Calculated bulk modulus, Young's modulus and minimum optical phonon frequency for crystals of three elements

Below are 12 crystals of three elements with their bulk modulus, Young's modulus and minimum optical phonon frequency. All values were calculated with MACE-MPA-0 using MACE 0.3.16.

| crystal | bulk modulus (GPa) | Young's modulus (GPa) | min. optical phonon at Γ (cm⁻¹) |
|---|---|---|---|
| BaSrSb (Imm2) | 26.4 | 39.0 | 40.7 |
| Cd7Se2S5 (R3m) | 47.3 | 37.6 | 19.5 |
| LaLuS3 (C2/m) | 62.2 | 42.1 | -64.8 |
| In7Sb3P4 (R3m) | 50.7 | 51.1 | 20.6 |
| HfTaC2 (P4/nmm) | 331.5 | 559.4 | 111.2 |
| Nb2MnB2 (P4/mbm) | 282.5 | 413.4 | 140.5 |
| LuNbO4 (Cmmm) | 171.6 | 202.8 | -190.1 |
| GaIn3P4 (Amm2) | 69.3 | 80.5 | 57.7 |
| TiIrAs (half-Heusler) | 195.5 | 119.4 | 171.0 |
| SiGe3Sn6 (R3m) | 48.0 | 42.5 | 24.4 |
| ZrHfSi4 (P2/c) | 133.0 | 207.1 | 95.5 |
| ZrHfSi2 (Pm) | 153.1 | 253.3 | 70.3 |

On the whole, the Young's modulus rises with the bulk modulus. For TiIrAs and ZrHfSi4 the order is different: TiIrAs has the higher bulk modulus (195.5 GPa versus 133.0 GPa), while its Young's modulus (119.4 GPa) is lower than that of ZrHfSi4 (207.1 GPa). The mean Young's modulus is 339.9 GPa over the 3 crystals that contain hafnium and 114.3 GPa over the remainder. Of all the entries, HfTaC2 has the highest Young's modulus, at 559.4 GPa. The lowest Young's modulus, 37.6 GPa, is found for Cd7Se2S5. In the table of phonon frequencies, a negative value stands for an imaginary frequency. Any such value means the structure is unstable as given.